# Overview of the calculated gap between filled and empty levels and maximum atomic spin moment of point defects in crystals that contain oxygen

For 9 point defects in crystals that contain oxygen, the gap between filled and empty levels and maximum atomic spin moment were calculated with HSE03. The calculations were performed with VASP, and the results are collected in the table. Prior to these calculations, all structures had been relaxed with PBE.

```
crystal,crystal structure,defect,gap between filled and empty levels (eV),max. spin moment of an atom (μB)
TiZnCl2O2,–,"S-doped, sheet, cell of 24 atoms",1.92,0.550
LiCuPO4,P-1,"N-doped, cell of 28 atoms",1.81,0.776
MgI2O6,P2_1,8.33% F,1.65,0.411
Na5MnO4,Pmn2_1,12.5% N,1.62,3.628
BaTiO3,R3m,16.7% N,0.38,0.568
BPO4,I-4,"P vacancy, cell of 29 atoms",0.21,0.209
AlInO3,P6_3/mmc,"In vacancy, cell of 29 atoms",0.16,0.324
Ba2TaBiO6,R-3,"Ta vacancy, cell of 39 atoms",0.00,0.087
Si2GeO6,C2,25% Al,0.00,0.238
```

The maximum atomic spin moments and gaps between filled and empty levels in the table are broadly correlated: crystals with a larger maximum atomic spin moment mostly show a larger gap between filled and empty levels. An exception to this trend is Na5MnO4 with 12.5% N: its maximum atomic spin moment is larger than that of S-doped TiZnCl2O2 (3.628 μB vs 0.550 μB), yet its gap between filled and empty levels is smaller (1.62 eV vs 1.92 eV). An additional case in which the trend is not obeyed is given by BaTiO3 with 16.7% N and MgI2O6 with 8.33% F. Of the two, the larger maximum atomic spin moment is found for BaTiO3 with 16.7% N, at 0.568 μB versus 0.411 μB, while the gap between filled and empty levels of BaTiO3 with 16.7% N is smaller, at 0.38 eV versus 1.65 eV.